Here we look at 12 crystals of space group P-6m2. For each one, PBEsol calculations in SIESTA gave the maximum atomic spin moment, Fermi velocity and degree of spin polarisation near the Fermi level shown in the table.

| crystal | max. spin moment of an atom (μB) | mean Fermi velocity (×10⁵ m/s) | degree of spin polarisation (%) |
|---|---|---|---|
| CrNi3 | 0.30 | 2.25 | 15 |
| Fe2CoNi | 2.20 | 2.19 | 19 |
| NbCrN2 | 0.35 | 2.57 | 21 |
| Co3Mo | 1.61 | 2.98 | 24 |
| Cr2SbTe | 3.03 | 4.24 | 29 |
| Fe2TeSe | 1.97 | 2.64 | 38 |
| NbCrSe2 | 4.27 | 3.30 | 40 |
| V2TeSe | 2.38 | 2.32 | 46 |
| TaCrN2 | 0.76 | 2.17 | 64 |
| Fe2CoPt | 2.70 | 2.44 | 66 |
| Co3Pd | 1.73 | 2.99 | 68 |
| Ni3Pd | 0.71 | 1.97 | 81 |

Ni3Pd has the highest degree of spin polarisation near the Fermi level, 81 %, and CrNi3 the lowest, 15 %. In this table, maximum atomic spin moment and degree of spin polarisation near the Fermi level show no clear relation.